### The electron affinity, band gap and ionisation energy of films with (010) faces

For 6 films with (010) faces, we collect here the electron affinity, band gap and ionisation energy as calculated with PW91 using SIESTA. The crystal structures had been relaxed beforehand with r2SCAN.

| crystal | crystal structure | film | electron affinity (eV) | band gap (eV) | ionisation energy (eV) |
|---|---|---|---|---|---|
| Cu2SnS3(010) | Cc | 11.6 Å | 4.57 | 0.266 | 4.837 |
| AlGaS3(010) | Cc | 6.4 Å | 3.70 | 2.160 | 5.857 |
| ScIn2Cu3O6(010) | C2/m | 14.8 Å | 3.62 | 0.782 | 4.402 |
| AlGaIn2Sb4(010) | Cm | 4.5 Å | 3.56 | 1.243 | 4.799 |
| Pb5Se2S3(010) | Immm | 6.1 Å | 2.93 | 1.545 | 4.471 |
| SrCaZn4P4(010) | C2/m | 6.0 Å | 2.86 | 0.952 | 3.817 |

- The largest electron affinity in the table belongs to Cu2SnS3(010) (4.57 eV), and the smallest to SrCaZn4P4(010) (2.86 eV).
- The electron affinity and the ionisation energy tend to rise together, with a larger electron affinity generally accompanied by a higher ionisation energy.
- Cu2SnS3(010) does not fit this tendency: its electron affinity is larger than that of AlGaS3(010) (4.57 eV against 3.70 eV), yet its ionisation energy is lower (4.837 eV against 5.857 eV).